Ionisation energy, electron affinity and band gap computed for films with (11-20) faces

The table lists the ionisation energy, electron affinity and band gap of 9 films with (11-20) faces, as calculated with PBE in SIESTA. The crystal structures were relaxed with PBEsol before these calculations.

\begin{tabular}{lrrrrr}
\hline
crystal & crystal structure & film & ionisation energy (eV) & electron affinity (eV) & band gap (eV) \\
\hline
Ge(11-20) & R-3 & 12.3 Å, H-capped & 4.2 & 3.87 & 0.4 \\
InN(11-20) & wurtzite & 7.1 Å & 5.3 & 4.61 & 0.6 \\
AlAuO2(11-20) & R-3m & 5.8 Å & 4.7 & 3.86 & 0.8 \\
Ga2SbAs(11-20) & R3m & 8.3 Å & 4.6 & 3.73 & 0.9 \\
ScP(11-20) & P6\_3/mmc & 3.7 Å & 5.1 & 4.11 & 1.0 \\
In2AsP(11-20) & P3m1 & 6.3 Å & 5.3 & 4.10 & 1.2 \\
GaInAs2(11-20) & R3m & 8.3 Å & 4.9 & 3.71 & 1.2 \\
AlGaO3(11-20) & R-3 & 9.8 Å & 7.0 & 4.68 & 2.3 \\
Sc2O3(11-20) & R-3 & 10.7 Å & 6.3 & 2.55 & 3.7 \\
\hline
\end{tabular}

The ionisation energy mostly increases along with the band gap. GaInAs2(11-20) does not follow this tendency. Compared with InN(11-20), it has the larger band gap (1.2 eV against 0.6 eV), but the lower ionisation energy (4.9 eV against 5.3 eV). Sc2O3(11-20) has the largest band gap of the table, 3.7 eV, and Ge(11-20) the smallest, 0.4 eV.